## Point defects in crystals that contain sulfur and their calculated maximum shift of a host atom, outward shift of the neighbours and defect formation energy

Each of the 11 point defects in crystals that contain sulfur in the table was calculated with PET-OMat-S+D3(BJ) in UPET, and the rows give the resulting maximum shift of a host atom, outward shift of the neighbours and defect formation energy.

```
crystal      crystal structure                                                              defect  max. shift of a host atom (Å)  mean outward shift of neighbours (Å)  defect formation energy (eV)
Na2Sr2CS                   P-6                          Na vacancy (6-fold site), cell of 35 atoms                           0.28                                  0.00                           0.4
W5Se4S6                     Cm                    Se-on-S antisite (site 4 of 6), cell of 30 atoms                           0.03                                  0.02                           0.6
Ga6Te2Se3S                   –                   Se vacancy (site 2 of 2), sheet, cell of 35 atoms                           0.28                                 -0.24                           2.8
W3MoS8                   P-6m2                                        Mo vacancy, cell of 47 atoms                           0.06                                 -0.03                           6.6
WMo3SeS7                    Cm                           S vacancy (site 6 of 7), cell of 23 atoms                           0.04                                 -0.02                           3.6
Al2SeS                   P-6m2                                        Se vacancy, cell of 31 atoms                           0.24                                 -0.22                           3.1
MgCd4Te4S                   Cm                          Cd vacancy (site 4 of 4), cell of 29 atoms                           0.44                                 -0.43                           2.4
LiGaS2                    P3m1                 S vacancy (next to 1 Ga and 3 Li), cell of 35 atoms                           0.60                                 -0.13                           1.6
WSeS                      C2/m                    S-on-Se antisite (site 1 of 2), cell of 24 atoms                           0.03                                 -0.02                          -0.6
Bi3SbTe4SeS                  –  Sb-on-Bi antisite (next to 1 Se and 5 Te), sheet, cell of 20 atoms                           0.08                                 -0.05                           0.2
Cd3TeSeS                  P3m1                                        Te vacancy, cell of 23 atoms                           0.67                                 -0.38                           2.0
```

In most pairs of crystals, the one with the larger maximum shift of a host atom has the smaller outward shift of the neighbours. The Na vacancy in Na2Sr2CS and the Mo vacancy in W3MoS8 go against this tendency: the Na vacancy in Na2Sr2CS has the larger maximum shift of a host atom (0.28 Å against 0.06 Å), yet its outward shift of the neighbours is larger, 0.00 Å against -0.03 Å. The comparison of the S vacancy in LiGaS2 with the Se vacancy in Ga6Te2Se3S shows yet another exception of the same kind. With 0.60 Å, the S vacancy in LiGaS2 has the larger maximum shift of a host atom (against 0.28 Å for the Se vacancy in Ga6Te2Se3S), and still its outward shift of the neighbours, -0.13 Å, is larger than the -0.24 Å obtained for the Se vacancy in Ga6Te2Se3S. If only the 4 crystals that contain tungsten are taken, the mean maximum shift of a host atom is 0.04 Å. For the crystals that remain it is 0.37 Å. In these calculations the defects carry no charge. The energies assume that atoms are exchanged with the pure elements.